## Crystals that contain oxygen: calculated band gap and maximum atomic spin moment

I calculated the band gap and maximum atomic spin moment of 12 crystals that contain oxygen with PBE, using CP2K 2026.2, and collect the results in the table below. For the geometries, I used structures relaxed beforehand with a different method, r2SCAN. The mean atomic mass follows from the formula and does not depend on the calculations.

<table>
<tr><th>crystal</th><th>structure</th><th>band gap (eV)</th><th>max. spin moment of an atom (μB)</th><th>mean atomic mass (u)</th></tr>
<tr><td>FeSbO3</td><td>R3m</td><td>0.998</td><td>3.924</td><td>45.1</td></tr>
<tr><td>Sc2TiFeO6</td><td>Amm2</td><td>0.750</td><td>3.629</td><td>29.0</td></tr>
<tr><td>MoPO5</td><td>P4/n</td><td>0.747</td><td>0.952</td><td>29.6</td></tr>
<tr><td>La2ScFeO6</td><td>R-3</td><td>0.670</td><td>4.163</td><td>47.5</td></tr>
<tr><td>Na2VO3</td><td>Cmc2_1</td><td>0.585</td><td>1.075</td><td>24.2</td></tr>
<tr><td>HfTi2VO8</td><td>Cm</td><td>0.440</td><td>1.044</td><td>37.8</td></tr>
<tr><td>ZrTi2VO8</td><td>Cm</td><td>0.423</td><td>1.037</td><td>30.5</td></tr>
<tr><td>NaV2O5</td><td>Cmcm</td><td>0.387</td><td>0.622</td><td>25.6</td></tr>
<tr><td>NaV2O5</td><td>Pmmn</td><td>0.372</td><td>0.628</td><td>25.6</td></tr>
<tr><td>Ti2TaVO8</td><td>Cm</td><td>0.284</td><td>1.903</td><td>38.0</td></tr>
<tr><td>La2FeBiO6</td><td>R-3</td><td>0.187</td><td>4.123</td><td>63.9</td></tr>
<tr><td>HfVO4</td><td>P-4m2</td><td>0.000</td><td>1.181</td><td>48.9</td></tr>
</table>

The maximum atomic spin moment ranges from 0.622 μB for NaV2O5 (Cmcm) to 4.163 μB for La2ScFeO6. Crystals with a higher mean atomic mass tend to have a larger maximum atomic spin moment as well, although the trend is not strict. I find a departure from this tendency in MoPO5 and Na2VO3. The mean atomic mass is 29.6 u for MoPO5 and 24.2 u for Na2VO3, so it is higher for MoPO5, yet the maximum atomic spin moment of MoPO5, 0.952 μB, is smaller than the 1.075 μB of Na2VO3. The 4 crystals that contain iron have a mean maximum atomic spin moment of 3.960 μB, compared with 1.055 μB for the remaining ones.